Below, volume per atom and density for 11 elemental crystals. All of it was calculated in VASP at the AM05 level.

```
crystal  structure  volume per atom (Å³)  density (g/cm³)
C            Pm-3m                   5.7             3.52
Be          P4/mmm                  10.6             1.41
Tc             hcp                  13.9            11.60
Mo             bcc                  15.3            10.43
W              fcc                  15.9            19.15
Ag             fcc                  16.6            10.80
Zr             bcc                  21.8             6.95
Mg             bcc                  22.5             1.80
Zr             hcp                  22.5             6.72
Mg             hcp                  22.6             1.78
Lu             bcc                  28.4            10.24
```

In this table, volume per atom and density show no clear relation. The density is the mean atomic mass over the volume per atom. For masses in u and volumes in Å³, the factor 1.6605 converts the ratio to g/cm³. The highest density belongs to W, at 19.15 g/cm³, and the lowest density to Be, at 1.41 g/cm³.